The table below lists the ionisation energy, electron affinity and band gap of 8 sheets that contain tellurium, all calculated with r2SCAN in GPAW. Before these calculations, all structures had been relaxed with r2SCAN+D3(BJ).

```
crystal,form,ionisation energy (eV),electron affinity (eV),band gap (eV)
InTe,single layer,5.7,3.72,1.95
GaTe,3 layers,5.0,4.00,0.97
As2Te3,single layer,4.8,4.14,0.68
Bi2Te3,single layer,5.6,4.31,1.30
BiSbTe2Se,single layer,5.3,4.35,0.93
MoTeSe,2 layers,5.7,4.42,1.25
Hf2TeSeS2,2 layers,5.2,4.90,0.30
Sn4TeSe4S3,single layer,6.3,5.25,1.02
```

The largest band gap belongs to InTe and the smallest band gap to Hf2TeSeS2, with 1.95 eV and 0.30 eV respectively. The ionisation energy and the band gap follow each other fairly well. A higher ionisation energy usually means a larger band gap. An exception to this trend shows up with Sn4TeSe4S3 and Bi2Te3. Although Sn4TeSe4S3 has the higher ionisation energy of the two (6.3 eV against 5.6 eV), its band gap is smaller, at 1.02 eV against 1.30 eV.